Results for antimony-doped crystals that contain phosphorus: gap between filled and empty levels and change in volume per atom

For 13 antimony-doped crystals that contain phosphorus, we calculated the gap between filled and empty levels and change in volume per atom with r2SCAN, using the unnamed code. The results are collected in the following table.

```
crystal      crystal structure                      defect  gap between filled and empty levels (eV)  change in volume (%)
Zn3P2                 P4_2/nmc  Sb-doped, cell of 40 atoms                                     0.000                 2.575
Cu2AgPS4                Pmn2_1  Sb-doped, cell of 32 atoms                                     0.023                 2.806
In3AgP2Te2               P-4m2  Sb-doped, cell of 32 atoms                                     0.026                 1.327
Cu3PSe4                  I-42m  Sb-doped, cell of 40 atoms                                     0.054                 2.108
Ca3Zn2Cu2P4              P-3m1  Sb-doped, cell of 33 atoms                                     0.056                 2.725
In6As5P                   P3m1  Sb-doped, cell of 48 atoms                                     0.113                 0.932
AlSiP3                    Pnma  Sb-doped, cell of 40 atoms                                     0.360                 1.628
FePI                    Pmn2_1  Sb-doped, cell of 24 atoms                                     0.569                 3.604
Ga2In2AsP3                Cmm2  Sb-doped, cell of 32 atoms                                     0.872                 1.488
BP                    wurtzite  Sb-doped, cell of 72 atoms                                     1.162                 1.320
Ga2AsP                   P-4m2  Sb-doped, cell of 32 atoms                                     1.300                 1.581
CuPN2                    I-42d  Sb-doped, cell of 40 atoms                                     1.353                 3.526
Na2Ge3P3                  C2/m  Sb-doped, cell of 48 atoms                                     1.360                 1.180
```

Knowing the gap between filled and empty levels of a crystal here does not tell you much about its change in volume per atom. Looking at the change in volume per atom column, the values range from 0.932 % for Sb-doped In6As5P up to 3.604 % for Sb-doped FePI.